Table of maximum atomic spin moment and work function for films that contain chromium

This entry recorded the maximum atomic spin moment and work function of 8 films that contain chromium. All values were calculated at the r2SCAN level with the unnamed code. The crystal structures had been relaxed beforehand with PBEsol.

\begin{tabular}{lrrrr}
\hline
crystal & crystal structure & film & max. spin moment of an atom (μB) & work function (eV) \\
\hline
Mn2CrFePd2Si2(110) & – & 8 Å, Cr at the surface & 4.028 & 4.45 \\
MnCrNiPd(110) & – & 8 Å, Cr at the surface & 3.738 & 4.37 \\
CrTe(11-20) & NiAs type & 4.0 Å & 3.686 & 4.33 \\
CrCoSi2(001) & P2\_1 & 4.5 Å & 2.873 & 4.10 \\
Ti3Cr2N5(100) & C2/m & 17.0 Å & 2.059 & 3.74 \\
Li10V3Cr2Al5O20(100) & – & 10 Å, Cr at the surface & 2.628 & 3.58 \\
Nb4CrN5(110) & I4/mmm & 8.6 Å & 2.543 & 3.02 \\
ZrTi3CrN5(110) & I4mm & 6.4 Å & 2.551 & 2.73 \\
\hline
\end{tabular}

The crystals with the larger work function generally also had the larger maximum atomic spin moment. An exception was Ti3Cr2N5(100): its work function of 3.74 eV was larger than the 2.73 eV of ZrTi3CrN5(110), yet its maximum atomic spin moment, 2.059 μB, was smaller than that of ZrTi3CrN5(110), 2.551 μB. For the 3 crystals that contain nitrogen, the mean maximum atomic spin moment came to 2.384 μB. The remaining crystals averaged 3.391 μB.